# Calculated values of density and volume per atom across crystals of two elements

For 8 crystals of two elements, the density and volume per atom were calculated with optB88-vdW using VASP, and the results are collected in the table below. Unlike the other columns, the mean atomic mass requires no calculation, as it is fixed by the formula.

```
crystal,mean atomic mass (u),density (g/cm³),volume per atom (Å³)
ZnAu (CsCl type),131.2,13.4,16.24
LiHg (CsCl type),103.8,9.3,18.59
PbSe (rock salt),143.1,8.0,29.82
FeI2 (CdI2 type),103.2,5.5,31.20
GaP (wurtzite),50.3,4.0,20.78
GaP (zinc blende),50.3,4.0,20.78
Na3Bi (P6_3/mmc),69.5,3.8,30.69
Al2O3 (R-3),20.4,3.7,9.10
```

The mean atomic mass and the density broadly move together: crystals with a higher mean atomic mass mostly show a higher density. The tendency does not hold for Na3Bi and GaP (wurtzite). The mean atomic mass is 69.5 u for Na3Bi and 50.3 u for GaP (wurtzite), while the density is 3.8 g/cm³ and 4.0 g/cm³ respectively, so the density of Na3Bi is lower. Density is the mean atomic mass divided by the volume per atom, so Na3Bi can be less dense than GaP (wurtzite) despite its heavier atoms. Each atom of Na3Bi occupies 30.69 Å³, compared with 20.78 Å³ for GaP (wurtzite).